Computed formation energy and band gap for crystals of space group C2/m that contain chlorine

For 12 crystals of space group C2/m that contain chlorine, we calculated formation energy and band gap with PBE in VASP. The results are in the table. The mean atomic mass was not computed. It is taken from each formula.

```
crystal      formation energy (eV/atom)  mean atomic mass (u)  band gap (eV)
Bi3Sb4Cl3                        -0.161                122.03            0.0
SiPb2N2Cl2                       -0.379                 77.34            2.5
Li2Au3Cl6                        -0.648                 74.32            0.0
La4PClO4                         -2.958                 68.61            1.0
In4PClO4                         -1.022                 58.97            0.0
Y4SbClO4                         -2.934                 57.68            0.0
Ba2SiN2Cl2                       -1.369                 57.38            2.6
Y4AsClO4                         -2.968                 53.00            0.4
Na3In2Cl5                        -1.413                 47.59            2.8
Sr2SiN2Cl2                       -1.384                 43.18            2.6
Sc4PClO4                         -2.824                 31.02            1.1
Li12I2BrCl9                      -1.702                 30.67            3.9
```

In most cases, the crystal with the larger band gap has the lower mean atomic mass. SiPb2N2Cl2 and Y4SbClO4 break the trend. With 2.5 eV, the band gap of SiPb2N2Cl2 is larger than the 0.0 eV of Y4SbClO4. The mean atomic mass of SiPb2N2Cl2 is higher, though: 77.34 u against 57.68 u. A further case is Ba2SiN2Cl2 against Sc4PClO4. With 2.6 eV, Ba2SiN2Cl2's band gap is larger than the 1.1 eV of Sc4PClO4. Even so, Ba2SiN2Cl2's mean atomic mass of 57.38 u is higher than the 31.02 u of Sc4PClO4.